Computed elastic constant C11 and lattice parameter a for crystals of space group P3m1

For 10 crystals of space group P3m1, the table gives the elastic constant C11 and lattice parameter a as obtained from PET-OMat-S+D3(BJ) calculations carried out with UPET.

```
crystal	C11 (GPa)	a (Å)
CaMg2BiAs	84.34	4.52
In2TeSe	55.01	4.20
BaBeS2	33.43	3.93
Zn3HgSeS3	98.82	3.93
Ga4TeSe3	84.60	3.86
ZrHfSnSe6	110.89	3.77
Ga4Se3S	95.20	3.73
Al8Se5S3	96.33	3.67
Hf3SeS5	136.01	3.63
ZrVSnS6	120.04	3.54
```

On the whole, the elastic constant C11 is lower where the lattice parameter a is larger. An exception is found in CaMg2BiAs and BaBeS2, where the crystal with the larger lattice parameter a, CaMg2BiAs (4.52 Å against 3.93 Å), has the higher elastic constant C11, 84.34 GPa against 33.43 GPa. The highest elastic constant C11 in the table belongs to Hf3SeS5 (136.01 GPa), the lowest to BaBeS2 (33.43 GPa).